# Change in volume per atom, distance to the site's neighbours and maximum gap near the Fermi level across arsenic-doped crystals that contain phosphorus

The table below lists change in volume per atom, distance to the site's neighbours and maximum gap near the Fermi level for 12 arsenic-doped crystals that contain phosphorus, all calculated with PBEsol in VASP.

| crystal | crystal structure | defect | change in volume (%) | mean distance to neighbours (Å) | max. gap near the Fermi level (eV) |
|---|---|---|---|---|---|
| GaAlP2 | R3m | As-doped, −2.4% biaxial strain in the (0001) plane, cell of 32 atoms | 0.4 | 2.3925 | 1.026 |
| Al4GaP5 | R3m | As-doped, cell of 30 atoms | 0.8 | 2.4317 | 1.357 |
| BaLi2MgP2O8 | P-3 | As-doped, cell of 42 atoms | 1.5 | 1.7075 | 4.858 |
| GaP | R-3m | As-doped, +0.75% biaxial strain in the (0001) plane, cell of 28 atoms | 0.4 | 2.4201 | 0.687 |
| Na4HgP2 | R-3m | As-doped, cell of 28 atoms | 0.9 | 2.4767 | 0.864 |
| Cs3P2Cl9 | P-3m1 | As-doped, cell of 28 atoms | 1.0 | 2.3748 | 1.998 |
| ZnGeP2 | I-42d | As-doped, cell of 32 atoms | 0.8 | 2.4162 | 1.059 |
| Al2GaP3 | Imm2 | As-doped, cell of 30 atoms | 0.8 | 2.4342 | 1.433 |
| BaCd2P2 | P-3m1 | As-doped, cell of 30 atoms | 0.6 | 2.7317 | 0.647 |
| Al5GaP6 | Pm | As-doped, cell of 24 atoms | 0.9 | 2.4270 | 1.372 |
| BP | Imm2 | As-doped, −1.2% biaxial strain in the (110) plane, cell of 32 atoms | 0.5 | 2.0236 | 0.882 |
| AlIn4P5 | I-4 | As-doped, cell of 30 atoms | 0.7 | 2.6033 | 0.976 |

- As-doped BaLi2MgP2O8 comes out with the largest maximum gap near the Fermi level, 4.858 eV. The smallest maximum gap near the Fermi level belongs to As-doped BaCd2P2, at 0.647 eV.
- In most cases the crystal with the larger maximum gap near the Fermi level also has the larger change in volume per atom.
- Not every pair follows it. For As-doped GaAlP2 the maximum gap near the Fermi level is 1.026 eV and for As-doped Na4HgP2 it is 0.864 eV, but the change in volume per atom of As-doped GaAlP2 (0.4 %) is smaller than that of As-doped Na4HgP2 (0.9 %).